# Table: refractive index and mean nearest-neighbour distance for crystals that contain zirconium

Below are calculated refractive index and mean nearest-neighbour distance for 7 crystals that contain zirconium. The method throughout is PBEsol, and the code is VASP 6.6.1.

```
crystal,long-wavelength refractive index,mean nearest-neighbour distance (Å)
ZrTiPb2O6 (P4mm),2.56,2.038
BaZr2PbO6 (I4mm),2.35,2.184
ZrHfSi2O8 (I-4),2.11,1.739
ZrSi3C4 (Amm2),3.30,1.922
Zr3TiO8 (I-42m),2.41,1.980
ZrTiPb2O6 (Amm2),2.58,2.013
Zr2HfTiO8 (Amm2),2.47,2.005
```

As far as this table goes, the refractive index and the mean nearest-neighbour distance are not related in any obvious way. The mean nearest-neighbour distance ranges from 1.739 Å for ZrHfSi2O8 up to 2.184 Å for BaZr2PbO6.